The following table contains the Debye temperature and mean nearest-neighbour distance of 11 crystals that contain indium. All values are calculated, using MACE-MPA-0 in MACE.

| crystal | structure | elastic Debye temperature (K) | mean nearest-neighbour distance (Å) |
|---|---|---|---|
| Mg2In2HgPb | Pm | 98.8 | 3.10 |
| InAgTeSe | Pc | 153.1 | 2.70 |
| In4PIO4 | C2/m | 240.1 | 2.29 |
| Al3In2Sb2As3 | R3m | 242.1 | 2.57 |
| Ga3In3As4P2 | C222 | 265.3 | 2.51 |
| GaIn2AsP2 | Cm | 279.4 | 2.51 |
| In2Ni3Cu | P-6m2 | 304.4 | 2.53 |
| Al8In2Sb2As3P5 | Cm | 341.1 | 2.44 |
| Hf2InCuO6 | R3 | 351.3 | 2.07 |
| TiIn3N4 | Pm-3m | 472.8 | 2.32 |
| Al3InO6 | C2/m | 638.5 | 1.84 |

A higher Debye temperature generally goes together with a smaller mean nearest-neighbour distance in this table. In2Ni3Cu and In4PIO4 run against this tendency. In2Ni3Cu has the higher Debye temperature of the two (304.4 K against 240.1 K), yet its mean nearest-neighbour distance is larger (2.53 Å against 2.29 Å). The largest mean nearest-neighbour distance in the table belongs to Mg2In2HgPb, at 3.10 Å. The smallest belongs to Al3InO6, at 1.84 Å. Not all of the crystals considered need be obtainable in practice. Calculations of this kind do not decide the matter, and some exist only on paper.